## Calculated minimum direct gap, electron affinity and ionisation energy of films that contain boron

The 8 films that contain boron in the table are listed with their minimum direct gap, electron affinity and ionisation energy. These were obtained from calculations with r2SCAN+rVV10 in VASP. Before these calculations, the structures were relaxed with r2SCAN.

```
crystal,crystal structure,film,minimum direct gap (eV),electron affinity (eV),ionisation energy (eV)
BN(110),zinc blende,7.6 Å,3.705,3.8,6.84
AlBN2(11-20),P3m1,10.0 Å,3.091,2.2,5.25
TlBS3(010),P2_1/c,17.6 Å,2.315,2.8,4.94
GaBN2(11-20),P3m1,5.7 Å,2.218,3.2,5.38
BP(110),zinc blende,14.4 Å,1.623,5.1,5.72
AlBSb2(11-20),R3m,8.0 Å,0.868,4.4,4.97
AlBSbN(11-20),P3m1,5.1 Å,0.689,4.4,4.64
InBP2(11-20),R3m,5.4 Å,0.466,4.1,4.32
```

In the table, BN(110) has the highest ionisation energy, at 6.84 eV, and InBP2(11-20) has the lowest ionisation energy, at 4.32 eV. In most cases, a crystal whose minimum direct gap is larger also has a higher ionisation energy. An exception: AlBN2(11-20), with a larger minimum direct gap than BP(110) (3.091 eV against 1.623 eV), has an ionisation energy of 5.25 eV, which is lower than the 5.72 eV of BP(110).